Below are 11 lead-doped crystals with their maximum atomic spin moment and maximum gap near the Fermi level. Each value was calculated in VASP with r2SCAN. Structure relaxation was done with PBE prior to the calculations listed here.

| crystal | crystal structure | defect | max. spin moment of an atom (μB) | max. gap near the Fermi level (eV) |
|---|---|---|---|---|
| Na6BrCl5 | Cmmm | Pb-doped, cell of 24 atoms | 0.55 | 3.610 |
| AlBO3 | R-3c | Pb-doped, cell of 40 atoms | 0.32 | 4.567 |
| Al3GaO6 | R-3 | Pb-doped, cell of 40 atoms | 0.28 | 2.234 |
| NaLuO2 | I4_1/amd | Pb-doped, cell of 32 atoms | 0.28 | 2.155 |
| YSc4N5 | Immm | Pb-doped, cell of 30 atoms | 0.20 | 0.329 |
| ScAl3N4 | Pmm2 | Pb-doped, cell of 32 atoms | 0.20 | 2.143 |
| Al5GaN6 | R3 | Pb-doped, cell of 48 atoms | 0.17 | 2.106 |
| GaAlN2 | C222 | Pb-doped, −0.5% biaxial strain in the (110) plane, cell of 32 atoms | 0.14 | 1.661 |
| Sc2CdS4 | I-4 | Pb-doped, cell of 35 atoms | 0.13 | 1.439 |
| BiSbTe2Se | – | Pb-doped, sheet, cell of 20 atoms | 0.09 | 0.841 |
| Al2GaInP4 | P-42m | Pb-doped, cell of 32 atoms | 0.09 | 0.993 |

Among these crystals, the maximum gap near the Fermi level of Pb-doped AlBO3 is largest, at 4.567 eV. The maximum gap near the Fermi level of Pb-doped YSc4N5 is smallest, at 0.329 eV. Sorting by maximum gap near the Fermi level roughly sorts by maximum atomic spin moment too. Crystals with a larger maximum gap near the Fermi level mostly have a larger maximum atomic spin moment.

Pb-doped Sc2CdS4 is an exception. Its maximum gap near the Fermi level is larger than that of Pb-doped YSc4N5 (1.439 eV against 0.329 eV). Yet its maximum atomic spin moment is smaller: 0.13 μB against 0.20 μB. 3 crystals in the table contain oxygen. Their mean maximum gap near the Fermi level is 2.985 eV, against 1.640 eV for the rest.